### Crystals of three elements and their calculated density, band gap and shortest interatomic distance

The density, band gap and shortest interatomic distance of the 8 crystals of three elements in the following table are calculated values, obtained with PBE as implemented in the unnamed code. Unlike the other columns, the mean atomic mass is derived from the formula rather than calculated.

```json
[
  {"crystal": "SrSnSe3", "structure": "cubic perovskite", "density (g/cm³)": 4.9, "band gap (eV)": 0.00, "mean atomic mass (u)": 88.6, "shortest distance (Å)": 2.66},
  {"crystal": "BiOF", "structure": "P4/nmm", "density (g/cm³)": 9.0, "band gap (eV)": 3.15, "mean atomic mass (u)": 81.3, "shortest distance (Å)": 2.30},
  {"crystal": "RbSrBr3", "structure": "cubic perovskite", "density (g/cm³)": 3.2, "band gap (eV)": 3.88, "mean atomic mass (u)": 82.6, "shortest distance (Å)": 3.00},
  {"crystal": "PbTiO3", "structure": "P4mm", "density (g/cm³)": 7.1, "band gap (eV)": 1.97, "mean atomic mass (u)": 60.6, "shortest distance (Å)": 1.74},
  {"crystal": "LiNbO3", "structure": "R3c", "density (g/cm³)": 4.5, "band gap (eV)": 3.54, "mean atomic mass (u)": 29.6, "shortest distance (Å)": 1.88},
  {"crystal": "CdSiP2", "structure": "chalcopyrite", "density (g/cm³)": 3.9, "band gap (eV)": 1.42, "mean atomic mass (u)": 50.6, "shortest distance (Å)": 2.27},
  {"crystal": "LaAlO3", "structure": "cubic perovskite", "density (g/cm³)": 6.4, "band gap (eV)": 3.50, "mean atomic mass (u)": 42.8, "shortest distance (Å)": 1.91},
  {"crystal": "LiNbO3", "structure": "R-3c", "density (g/cm³)": 4.5, "band gap (eV)": 2.50, "mean atomic mass (u)": 29.6, "shortest distance (Å)": 1.99}
]
```

The mean atomic mass and the shortest interatomic distance tend to rise together: where the mean atomic mass is higher, the shortest interatomic distance is mostly larger too. PbTiO3 and LiNbO3 (R-3c) go against this: PbTiO3 has the higher mean atomic mass of the two (60.6 u against 29.6 u), yet its shortest interatomic distance is smaller (1.74 Å against 1.99 Å). The 5 crystals that contain oxygen have a mean shortest interatomic distance of 1.96 Å, while the remaining ones average 2.64 Å.